For 15 crystals of space group R-3m, the formation energy, elastic constant C33 and elastic constant C44 were calculated with MACE-MPA-0, using MACE 0.3.16. The table collects the results.

| crystal | formation energy (eV/atom) | C33 (GPa) | C44 (GPa) |
|---|---|---|---|
| Mg2ZnAu3 | −0.357 | 138.7 | 21 |
| In2Au3Pd3 | −0.285 | 123.5 | 11 |
| Zn2TeSe | −0.306 | 100.0 | 29 |
| CsCrS2 | −0.823 | 93.3 | 30 |
| Zr7Co6 | −0.224 | 210.1 | 23 |
| Hf3Ge3N8 | −0.761 | 399.5 | 85 |
| Li4GaIn2Sb | −0.316 | 59.7 | 10 |
| Ca8ZnSnO10 | −2.700 | 211.6 | 50 |
| Mg2SbBr | −0.708 | 59.6 | 6 |
| ZnPb6Te7 | −0.380 | 59.4 | 5 |
| Ge2SeS | −0.203 | 90.2 | 52 |
| HfNb4C5 | −0.658 | 540.4 | 209 |
| Al2Cu3Ru3 | −0.074 | 326.1 | 23 |
| Pt3Ru2 | −0.017 | 436.8 | 63 |
| Ta3Sb2 | 0.010 | 159.0 | 9 |

Ta3Sb2 has the highest formation energy in the table, 0.010 eV/atom, and Ca8ZnSnO10 has the lowest, at −2.700 eV/atom. In this table, the elastic constant C44 and the formation energy show no clear relation.